### Table of shear modulus and basal-plane lattice thermal conductivity at 300 K for crystals of space group P3m1

The shear modulus and basal-plane lattice thermal conductivity at 300 K of 12 crystals of space group P3m1 were calculated with PBEsol. The program was VASP. The results are in the table.

| crystal | shear modulus (GPa) | basal-plane lattice thermal conductivity at 300 K (W/(m K)) |
|---|---|---|
| AlBP2 | 71.5 | 58.8 |
| Al2BSbP2 | 53.1 | 63.9 |
| Al3Ga3AsP5 | 46.7 | 44.4 |
| MgZn2O3 | 42.2 | 38.1 |
| Al3As2P | 41.4 | 52.6 |
| Zn3TeS2 | 29.7 | 11.0 |
| GaAlSb2 | 29.1 | 27.2 |
| MgBeCdS3 | 19.6 | 7.3 |
| Zn2Cd2TeS3 | 19.4 | 2.3 |
| Mg2SeS | 16.3 | 15.4 |
| MgZnTe2 | 15.5 | 7.8 |
| Cd2HgSe3 | 14.7 | 2.4 |

The shear modulus ranges from 14.7 GPa for Cd2HgSe3 to 71.5 GPa for AlBP2. As a rule, the basal-plane lattice thermal conductivity at 300 K is higher in the crystals whose shear modulus is higher. The rule is not strict. Not every pair follows the trend. Take MgBeCdS3 and Mg2SeS, with a shear modulus of 19.6 GPa and 16.3 GPa. The basal-plane lattice thermal conductivity at 300 K values are 7.3 W/(m K) and 15.4 W/(m K). So the basal-plane lattice thermal conductivity at 300 K of MgBeCdS3 is lower, against the trend. Now group the crystals. Those that contain phosphorus number 4. Their shear modulus averages 53.2 GPa, against 23.3 GPa for the others.